Maximum atomic spin moment and formation energy of crystals of space group P-43m, calculated values

For 10 crystals of space group P-43m, we calculated the maximum atomic spin moment and formation energy with PBEsol, using Quantum ESPRESSO 7.5. The results are given below. No calculation enters the mean atomic mass, which is fixed by the chemical formula.

```
crystal,max. spin moment of an atom (μB),mean atomic mass (u),formation energy (eV/atom)
MnAgPtPb,3.94,141.27,0.123
MnInNiAu,3.53,106.36,-0.014
MgMn3Te4,4.31,87.44,-0.110
Fe7RhRe4Si4,1.46,84.44,-0.064
V3Ge4Sn,0.94,70.26,0.795
V4Fe7RhSi4,0.82,50.62,-0.536
KVCu3S4,0.79,45.44,-0.594
InCoF4,2.32,41.62,-1.671
TiInF4,0.64,39.78,-2.516
Mg4OsN4,0.66,38.16,0.090
```

- The maximum atomic spin moment mostly increases together with the mean atomic mass.
- Compared with InCoF4, V3Ge4Sn has a higher mean atomic mass (70.26 u against 41.62 u) but a smaller maximum atomic spin moment (0.94 μB against 2.32 μB), contrary to the trend.
- The largest maximum atomic spin moment in the set belongs to MgMn3Te4, at 4.31 μB, while TiInF4 has the smallest maximum atomic spin moment, at 0.64 μB.

Such calculations leave open whether each crystal can be prepared. Some of them exist only on paper.